Below you will find minimum direct gap, ionisation energy and electron affinity of 8 films with (100) faces that contain sulfur. The numbers come from HSE06@PBE calculations run in GPAW 26.7.0. The crystal structures had been relaxed beforehand with r2SCAN.

```
crystal,crystal structure,film,minimum direct gap (eV),ionisation energy (eV),electron affinity (eV)
CdHgS2(100),Pca2_1,10.8 Å,1.921,6.41,4.488
Cd2SeS(100),Pmn2_1,8.4 Å,2.317,6.46,4.145
Cd3SeS2(100),Imm2,8.4 Å,2.420,6.51,4.092
InTlS2(100),I4/mcm,3.9 Å,2.133,6.21,4.079
CdPb2S3(100),Immm,8.0 Å,2.405,5.10,3.075
LaHS(100),P4/nmm,4.1 Å,3.744,5.87,2.197
KAuS(100),Cmcm,6.3 Å,3.067,5.26,2.192
CsCSN(100),Pnma,15.9 Å,5.206,6.24,1.082
```

CsCSN(100) comes out on top for minimum direct gap with 5.206 eV, while CdHgS2(100) sits at the bottom with 1.921 eV. In most cases a larger minimum direct gap goes along with a smaller electron affinity. Cd2SeS(100) and InTlS2(100) are a case where it does not hold. Cd2SeS(100) has 2.317 eV for minimum direct gap and InTlS2(100) has 2.133 eV, yet the electron affinity of Cd2SeS(100) is larger, at 4.145 eV against 4.079 eV. For minimum direct gap, the mean is 2.266 eV across the 4 crystals that contain cadmium and 3.538 eV across the others.